Listed below are the density of states near the Fermi level, degree of spin polarisation near the Fermi level and net spin moment per atom of 10 crystals of space group P2/m, as calculated with r2SCAN in VASP 6.6.1. Before these calculations, all structures were relaxed with PBEsol.

```
crystal     DOS within 0.2 eV of the Fermi level (states/eV per atom)  degree of spin polarisation (%)  net moment per atom (μB)
FePdTe2Se2                                                      0.393                             21.8                      0.20
CoNiPd2                                                         0.999                             74.4                      0.85
FeNiPt2                                                         0.662                             51.1                      1.15
CoPt                                                            0.818                             64.6                      1.15
Co4PdPt2Rh                                                      0.849                             64.4                      1.19
FeNiPtIr                                                        0.661                             40.4                      1.21
MnCr3S4                                                         0.552                              6.6                      1.61
MnCr3Te4                                                        0.495                             36.5                      1.98
MnFeCoNi                                                        0.848                             53.8                      2.07
Fe7Co                                                           0.547                             53.9                      2.47
```

Crystals with a higher degree of spin polarisation near the Fermi level mostly have a higher density of states near the Fermi level as well. An exception: MnCr3Te4 has a degree of spin polarisation near the Fermi level of 36.5 % and MnCr3S4 one of 6.6 %, so the degree of spin polarisation near the Fermi level of MnCr3Te4 is higher. Even so, the density of states near the Fermi level of MnCr3Te4 (0.495 states/eV per atom) is lower than that of MnCr3S4 (0.552 states/eV per atom).

A further case that runs against the tendency: Fe7Co has a higher degree of spin polarisation near the Fermi level than FeNiPt2 (53.9 % and 51.1 %), and still its density of states near the Fermi level is lower, at 0.547 states/eV per atom compared with 0.662 states/eV per atom for FeNiPt2. MnFeCoNi has a degree of spin polarisation near the Fermi level of 53.8 % and Fe7Co one of 53.9 %, nearly the same. The density of states near the Fermi level, however, comes out as 0.848 states/eV per atom for MnFeCoNi and 0.547 states/eV per atom for Fe7Co.